Crystals of three elements: calculated density of states near the Fermi level and density

We calculated the density of states near the Fermi level and density of 6 crystals of three elements with LDA in VASP. The results are collected in the table below.

```
crystal   structure  DOS within 0.2 eV of the Fermi level (states/eV per atom)  density (g/cm³)
InNiPt2        C2/m                                                       0.72           15.889
V6CN2          P312                                                       0.50            6.295
VWN2           Pmm2                                                       0.45           11.957
Nb2PtSi2       Immm                                                       0.35            9.687
ZrTaSi4        F222                                                       0.21            7.101
Al3BSb4         R3m                                                       0.03            4.620
```

Of all crystals in the table, InNiPt2 has the highest density of states near the Fermi level and Al3BSb4 the lowest. As a rule of thumb for this table, the higher the density of states near the Fermi level, the higher the density. Not every pair of crystals follows it. V6CN2 and Nb2PtSi2 do not follow this tendency. V6CN2 has the higher density of states near the Fermi level (0.50 states/eV per atom against 0.35 states/eV per atom), but its density is lower (6.295 g/cm³ against 9.687 g/cm³).